### Selected films with (001) faces that contain oxygen and their calculated mean nearest-neighbour distance and surface energy

Calculations with rigid-ion Morse in LAMMPS provided the mean nearest-neighbour distance and surface energy of the 16 films with (001) faces that contain oxygen collected in the following table.

```
crystal       crystal structure    film  mean nearest-neighbour distance (Å)  surface energy (J/m²)
SrO(001)              rock salt  10.3 Å                               2.5726                  0.590
CaO(001)              rock salt   4.8 Å                               2.3875                  0.812
MnO(001)              rock salt   6.7 Å                               2.2184                  0.964
MgO(001)              rock salt  12.8 Å                               2.1165                  1.109
ZrO2(001)              I4_1/amd  13.5 Å                               2.0883                  1.690
Mg4ZnO5(001)               Immm   7.5 Å                               2.0613                  2.040
Mg2ZnO3(001)               Immm   9.1 Å                               2.0516                  1.989
LiFeO2(001)            I4_1/amd   6.1 Å                               1.9977                  2.208
SnO2(001)                  Pbcn   5.2 Å                               1.9785                  1.890
MgSnO3(001)                C2/m   6.0 Å                               1.9764                  1.055
MgSn2O5(001)               Cmcm  10.2 Å                               1.9571                  1.990
ZrTiO4(001)                P2/c   7.6 Å                               1.9359                  1.438
MgGeO3(001)                C2/m  11.9 Å                               1.8336                  1.127
Al4SiO8(001)               C2/m  22.1 Å                               1.7256                  2.615
Al2O3(001)                 C2/m  16.4 Å                               1.7235                  2.472
Si2SnO6(001)               C2/c  10.2 Å                               1.6647                  2.210
```

A higher surface energy is, for the most part, accompanied by a smaller mean nearest-neighbour distance. Mg4ZnO5(001) and MgGeO3(001) do not follow the tendency. The surface energy is 2.040 J/m² for Mg4ZnO5(001) and 1.127 J/m² for MgGeO3(001), so higher for Mg4ZnO5(001), while the mean nearest-neighbour distance of Mg4ZnO5(001) (2.0613 Å) is larger than that of MgGeO3(001) (1.8336 Å). Of all the entries, Al4SiO8(001) shows the highest surface energy (2.615 J/m²), while SrO(001) shows the lowest surface energy (0.590 J/m²).